A worked example: Poisson's ratio, elastic constant C13 and density in crystals of space group P-3m1

Each row of the table is one of 13 crystals of space group P-3m1, and the columns give the Poisson's ratio, elastic constant C13 and density. These values were obtained by calculation with LDA in SIESTA.

```
crystal	Poisson's ratio	C13 (GPa)	density (g/cm³)
Cd2HgF6	0.384	117	7.8
Ni2RuGe6	0.399	110	7.8
Sc2GaN3	0.266	109	5.4
Cd3SeS2	0.309	68	6.7
PtPb2	0.386	56	13.5
Pb3SeS2	0.266	49	8.0
PtSn2S6	0.250	31	5.8
BaPb2P2	0.409	25	7.1
BaMg2Bi2	0.243	24	6.2
CaMg2Bi2	0.241	23	5.9
SrMg2Bi2	0.234	23	6.1
HfSnS4	0.231	12	5.5
HfTiS4	0.197	9	5.2
```

Of all the crystals listed, BaPb2P2 has the highest Poisson's ratio and HfTiS4 the lowest Poisson's ratio, with 0.409 and 0.197. There is a tendency here, though not a strict law. A higher elastic constant C13 generally goes with a higher Poisson's ratio.

The trend breaks for Sc2GaN3 and BaPb2P2: Sc2GaN3 has a higher elastic constant C13 (109 GPa, against 25 GPa for BaPb2P2), but the Poisson's ratio of Sc2GaN3 is lower, at 0.266 against 0.409. Ni2RuGe6 and Sc2GaN3 have nearly the same elastic constant C13, 110 GPa and 109 GPa, but clearly different Poisson's ratio: 0.399 against 0.266. Group the crystals by whether they contain lead. The 3 that do have a mean Poisson's ratio of 0.354, the others one of 0.275.